# Computed electronic permittivity, mean nearest-neighbour distance and static permittivity of selected crystals of space group P-3m1

This table collects calculated electronic permittivity, mean nearest-neighbour distance and static permittivity for 7 crystals of space group P-3m1, obtained with PBEsol in Quantum ESPRESSO 7.5.

```
crystal,electronic relative permittivity,mean nearest-neighbour distance (Å),static relative permittivity
ScAl2InO6,4.0,1.925,14
KAu3Se2,8.3,2.642,14
Y2SeO2,5.7,2.399,14
SrMg2As2,8.9,2.769,15
Li2ZrN2,7.7,2.104,34
Li2SnN2,6.3,2.093,17
BaMg2P2,8.7,2.747,16
```

Crystals with a larger mean nearest-neighbour distance mostly have a higher electronic permittivity as well. Y2SeO2 goes against this tendency: its mean nearest-neighbour distance is larger than that of Li2ZrN2 (2.399 Å against 2.104 Å), yet its electronic permittivity is lower (5.7 against 7.7). Among these crystals, the mean nearest-neighbour distance is largest for SrMg2As2 (2.769 Å) and smallest for ScAl2InO6 (1.925 Å).